# Computed values for films that contain scandium: ionisation energy, electron affinity and band gap

Below, 6 films that contain scandium are compared by their ionisation energy, electron affinity and band gap, each calculated with PBE as implemented in SIESTA 5.4.2. All calculations start from structures that had already been relaxed with PBEsol.

```
crystal,crystal structure,film,ionisation energy (eV),electron affinity (eV),band gap (eV)
Sc2O3(100),C2/m,10.8 Å,5.75,2.31,3.44
ScGaHgO4(11-20),R3m,6.7 Å,5.94,4.20,1.74
Sc2AlN3(100),Cmc2_1,10.6 Å,2.32,1.21,1.11
Sc2GaN3(10-10),P-3m1,10.8 Å,4.06,3.00,1.06
ScN(001),rock salt,4.5 Å,3.02,2.58,0.44
YSc2N3(110),I4/mmm,4.6 Å,2.66,2.33,0.33
```

At one end of the range sits ScGaHgO4(11-20), with an ionisation energy of 5.94 eV. At the other end is Sc2AlN3(100), with 2.32 eV. There is a general trend for the ionisation energy to be higher where the electron affinity is larger.

Not every crystal follows this pattern. Compare ScN(001) and Sc2O3(100), whose electron affinity values are 2.58 eV and 2.31 eV, respectively. Although the electron affinity of ScN(001) is larger, its ionisation energy (3.02 eV) is lower than that of Sc2O3(100) (5.75 eV). Compare Sc2O3(100) (electron affinity 2.31 eV, ionisation energy 5.75 eV) with YSc2N3(110) (electron affinity 2.33 eV, ionisation energy 2.66 eV): nearly equal in electron affinity, yet clearly apart in ionisation energy.